### Calculated band gap and formation energy for crystals of space group Cm

Values of band gap and formation energy for 9 crystals of space group Cm are given below. They were computed with CP2K 2026.2 using PBEsol. Unlike the other columns, mean atomic mass does not come from the calculations but from the formula.

| crystal | band gap (eV) | mean atomic mass (u) | formation energy (eV/atom) |
|---|---|---|---|
| GePb6C | 0.000 | 165.98 | 0.45 |
| GeSn6C | 0.000 | 99.61 | 0.40 |
| SiGeSn2 | 0.000 | 84.53 | 0.20 |
| SbAsTe2S | 0.243 | 96.79 | −0.09 |
| Sn2Sb2Te5 | 0.000 | 124.33 | −0.15 |
| BiSbTe2S | 0.235 | 123.60 | −0.20 |
| Ca4I5Br3 | 3.345 | 86.21 | −1.98 |
| Ta2NbPO10 | 2.114 | 46.13 | −2.57 |
| Ba2SrTi3O9 | 2.024 | 43.32 | −3.24 |

In most cases, the larger the band gap, the lower the formation energy. One exception: band gap is 3.345 eV for Ca4I5Br3 and 2.024 eV for Ba2SrTi3O9, while formation energy is −1.98 eV/atom for Ca4I5Br3 and −3.24 eV/atom for Ba2SrTi3O9, so the formation energy of Ca4I5Br3 is higher despite its larger band gap. The largest value of formation energy belongs to GePb6C (0.45 eV/atom), the smallest to Ba2SrTi3O9 (−3.24 eV/atom).